### Crystals that contain tantalum and their mean nearest-neighbour distance, formation energy and density of states near the Fermi level

For 15 crystals that contain tantalum we ran HSE06 calculations in the unnamed code. The table shows the resulting mean nearest-neighbour distance, formation energy and density of states near the Fermi level. The mean atomic mass does not come out of the calculations but follows from the chemical formula.

```json
[
  {"crystal": "ZrTaSi (P4/nmm)", "mean nearest-neighbour distance (Å)": 2.74, "formation energy (eV/atom)": -0.808, "mean atomic mass (u)": 100.1, "DOS within 0.2 eV of the Fermi level (states/eV per atom)": 0.34},
  {"crystal": "Ta8Cr (I4/mmm)", "mean nearest-neighbour distance (Å)": 2.77, "formation energy (eV/atom)": 0.128, "mean atomic mass (u)": 166.6, "DOS within 0.2 eV of the Fermi level (states/eV per atom)": 0.99},
  {"crystal": "TaNbSi (Fmmm)", "mean nearest-neighbour distance (Å)": 2.60, "formation energy (eV/atom)": -0.685, "mean atomic mass (u)": 100.6, "DOS within 0.2 eV of the Fermi level (states/eV per atom)": 0.40},
  {"crystal": "TiTa3Si2 (Fmm2)", "mean nearest-neighbour distance (Å)": 2.58, "formation energy (eV/atom)": -0.707, "mean atomic mass (u)": 107.8, "DOS within 0.2 eV of the Fermi level (states/eV per atom)": 0.46},
  {"crystal": "Ta3Co2Cu (P4/mmm)", "mean nearest-neighbour distance (Å)": 2.65, "formation energy (eV/atom)": 0.225, "mean atomic mass (u)": 120.7, "DOS within 0.2 eV of the Fermi level (states/eV per atom)": 0.66},
  {"crystal": "TaNbMo4 (Cmmm)", "mean nearest-neighbour distance (Å)": 2.73, "formation energy (eV/atom)": -0.165, "mean atomic mass (u)": 109.6, "DOS within 0.2 eV of the Fermi level (states/eV per atom)": 0.34},
  {"crystal": "TaW2Mo3 (P4/mmm)", "mean nearest-neighbour distance (Å)": 2.73, "formation energy (eV/atom)": -0.114, "mean atomic mass (u)": 139.4, "DOS within 0.2 eV of the Fermi level (states/eV per atom)": 0.38},
  {"crystal": "Ti3Ta3SiGe2 (P-62m)", "mean nearest-neighbour distance (Å)": 2.58, "formation energy (eV/atom)": -0.632, "mean atomic mass (u)": 95.5, "DOS within 0.2 eV of the Fermi level (states/eV per atom)": 0.40},
  {"crystal": "TaNiGe (P6_3mc)", "mean nearest-neighbour distance (Å)": 2.47, "formation energy (eV/atom)": -0.438, "mean atomic mass (u)": 104.1, "DOS within 0.2 eV of the Fermi level (states/eV per atom)": 0.17},
  {"crystal": "Ta2WCN2 (Pm)", "mean nearest-neighbour distance (Å)": 2.07, "formation energy (eV/atom)": -0.714, "mean atomic mass (u)": 97.6, "DOS within 0.2 eV of the Fermi level (states/eV per atom)": 0.09},
  {"crystal": "TaMoCN (R3m)", "mean nearest-neighbour distance (Å)": 2.12, "formation energy (eV/atom)": -0.475, "mean atomic mass (u)": 75.7, "DOS within 0.2 eV of the Fermi level (states/eV per atom)": 0.26},
  {"crystal": "HfTaVC3 (Imm2)", "mean nearest-neighbour distance (Å)": 2.18, "formation energy (eV/atom)": -0.706, "mean atomic mass (u)": 74.4, "DOS within 0.2 eV of the Fermi level (states/eV per atom)": 0.30},
  {"crystal": "TaMoN2 (Pmma)", "mean nearest-neighbour distance (Å)": 2.17, "formation energy (eV/atom)": -0.676, "mean atomic mass (u)": 76.2, "DOS within 0.2 eV of the Fermi level (states/eV per atom)": 0.35},
  {"crystal": "TaNb4C2N3 (P-6m2)", "mean nearest-neighbour distance (Å)": 2.21, "formation energy (eV/atom)": -0.881, "mean atomic mass (u)": 61.9, "DOS within 0.2 eV of the Fermi level (states/eV per atom)": 0.33},
  {"crystal": "ZrTaN2 (Pmma)", "mean nearest-neighbour distance (Å)": 2.23, "formation energy (eV/atom)": -1.440, "mean atomic mass (u)": 75.0, "DOS within 0.2 eV of the Fermi level (states/eV per atom)": 0.29}
]
```

The density of states near the Fermi level ranges from 0.09 states/eV per atom for Ta2WCN2 up to 0.99 states/eV per atom for Ta8Cr. Crystals with a larger mean nearest-neighbour distance tend to have a higher density of states near the Fermi level as well, though not in every case. Not every pair follows this. For ZrTaSi the mean nearest-neighbour distance is 2.74 Å and the density of states near the Fermi level is 0.34 states/eV per atom. For TiTa3Si2 they are 2.58 Å and 0.46 states/eV per atom. So the larger mean nearest-neighbour distance here comes with the lower density of states near the Fermi level. We see the same kind of exception with TaNbMo4 and Ti3Ta3SiGe2. With 2.73 Å, TaNbMo4 has a larger mean nearest-neighbour distance than Ti3Ta3SiGe2 at 2.58 Å, but TaNbMo4 has a density of states near the Fermi level of 0.34 states/eV per atom, which is lower than the 0.40 states/eV per atom found for Ti3Ta3SiGe2. Averaged over the 4 crystals that contain carbon, the density of states near the Fermi level is 0.24 states/eV per atom, compared with 0.43 states/eV per atom for the rest. Some of these crystals exist only on paper, and calculations of this kind do not show whether they can be made.